# Films with (0001) faces and their calculated mean nearest-neighbour distance and surface energy

The following table reports calculated values of the mean nearest-neighbour distance and surface energy for 12 films with (0001) faces, obtained at the PET-MAD-S 1.6 level in UPET.

```
crystal       crystal structure    film  mean nearest-neighbour distance (Å)  surface energy (J/m²)
Ag(0001)               P6_3/mmc   4.7 Å                                2.908                  0.916
Ag3Au(0001)            P6_3/mmc  11.8 Å                                2.902                  0.900
Na3P(0001)             P6_3/mmc  13.2 Å                                2.882                  0.376
WPb2(0001)               P6_222  10.1 Å                                2.862                  0.481
YAl3(0001)             P6_3/mmc   9.1 Å                                2.817                  1.247
Li3Bi(0001)            P6_3/mmc  12.7 Å                                2.741                  0.391
TaGe2(0001)              P6_222   6.7 Å                                2.622                  1.657
Al2Cu(0001)           CdI2 type   6.2 Å                                2.611                  1.024
TaSi2(0001)              P6_222   4.4 Å                                2.534                  2.287
GaP(0001)                  R-3m   6.4 Å                                2.237                  0.947
MgGeO3(0001)                R-3   4.6 Å                                1.890                  1.139
Si3N4(0001)              P6_3/m   7.3 Å                                1.672                  2.997
```

Of the crystals in the table, Ag(0001) has the largest mean nearest-neighbour distance, at 2.908 Å, while Si3N4(0001) has the smallest, at 1.672 Å. In most of these crystals a higher surface energy is matched by a smaller mean nearest-neighbour distance, although this holds as a tendency rather than a rule. One departure from the trend concerns Ag(0001) and Li3Bi(0001). Although the surface energy of Ag(0001) is higher, at 0.916 J/m² compared with 0.391 J/m², its mean nearest-neighbour distance is larger, 2.908 Å against 2.741 Å. The comparison of YAl3(0001) with GaP(0001) also breaks the pattern: with 1.247 J/m² against 0.947 J/m², YAl3(0001) has the higher surface energy of the two, while its mean nearest-neighbour distance (2.817 Å) is larger than that of GaP(0001) (2.237 Å).